## Calculated band gaps across crystals that contain indium

GPAW was used to compute the band gaps of 10 crystals that contain indium with GLLB-SC. The table collects the results. The structures themselves were not relaxed here. That was done before, with PBEsol. No calculation went into the mean atomic mass. The formula determines it.

```
crystal,band gap (eV),mean atomic mass (u)
LiIn2CuTe4 (I-4),1.500,101.32
GaInHgSe4 (Aem2),0.965,100.15
LiInTe2 (I-42d),2.623,94.24
TaInN2O (C2/m),2.020,67.96
Al2In2BAs5 (Cm),0.795,66.90
InBAsP (Pmn2_1),0.593,57.88
AlIn2N3 (P3m1),1.143,49.77
Y2GaInO6 (P-6m2),4.746,45.83
AlGa2InO6 (R3),4.899,37.72
Al5In3N8 (P3m1),1.198,36.96
```

The band gap ranges from 0.593 eV for InBAsP up to 4.899 eV for AlGa2InO6. There is no obvious pattern between the band gap and the mean atomic mass in these data. The 3 crystals that contain oxygen have a mean band gap of 3.888 eV. The others average 1.260 eV. Calculations like these cannot tell whether every one of these crystals can actually be made. Some exist only on paper.